Listed below are the calculated mean nearest-neighbour distance and band gap of 8 crystals of space group Cmcm. All values come from optB88-vdW calculations carried out in VASP.

| crystal | mean nearest-neighbour distance (Å) | band gap (eV) |
|---|---|---|
| TlI | 3.36 | 2.06 |
| In | 3.34 | 0.00 |
| Ta3Ru | 2.79 | 0.00 |
| Ti3Ru | 2.65 | 0.00 |
| ZrV2C | 2.29 | 0.00 |
| BaZnO2 | 2.19 | 2.24 |
| SrZnO2 | 2.14 | 2.10 |
| MgGeO3 | 1.96 | 2.47 |

The largest mean nearest-neighbour distance in the table belongs to TlI, at 3.36 Å, and the smallest to MgGeO3, at 1.96 Å. The table shows a tendency for the band gap to be smaller in crystals whose mean nearest-neighbour distance is larger. The tendency does not hold for every pair. For TlI, the mean nearest-neighbour distance is larger than for Ti3Ru (3.36 Å and 2.65 Å), but the band gap is larger (2.06 eV and 0.00 eV). Although the mean nearest-neighbour distance of TlI (3.36 Å) is close to that of In (3.34 Å), their band gap differs clearly: 2.06 eV against 0.00 eV.